### Calculated maximum gap near the Fermi level and maximum atomic spin moment for point defects in crystals that contain boron

The values of maximum gap near the Fermi level and maximum atomic spin moment shown here for 6 point defects in crystals that contain boron were obtained from calculations with HSEsol, run in VASP 6.6.1. The geometries of the crystals come from an earlier relaxation with PBEsol.

| crystal | crystal structure | defect | max. gap near the Fermi level (eV) | max. spin moment of an atom (μB) |
|---|---|---|---|---|
| AlBN2 | P3m1 | N vacancy (next to 1 B), cell of 35 atoms | 2.83 | 0.269 |
| BP | wurtzite | P vacancy, cell of 47 atoms | 1.03 | 0.302 |
| AlB2N3 | I-4m2 | Cd-doped, cell of 30 atoms | 3.57 | 0.132 |
| BN | – | Ge-doped, sheet, cell of 32 atoms | 2.58 | 0.366 |
| Al3GaB2N6 | P31m | 25% Hg | 2.78 | 0.215 |
| Al2B3N5 | Cm | Al vacancy (site 2 of 2), cell of 29 atoms | 1.90 | 0.492 |

In maximum gap near the Fermi level, the table spans from the P vacancy in BP, at 1.03 eV, up to Cd-doped AlB2N3, at 3.57 eV. Crystals with a larger maximum atomic spin moment tend to have a smaller maximum gap near the Fermi level, though not in every case. A departure from this pattern is seen for the N vacancy in AlBN2 and Al3GaB2N6 with 25% Hg. Their maximum atomic spin moments are 0.269 μB and 0.215 μB, so the N vacancy in AlBN2 has the larger maximum atomic spin moment, but the maximum gaps near the Fermi level are 2.83 eV and 2.78 eV, so the maximum gap near the Fermi level of the N vacancy in AlBN2 is larger.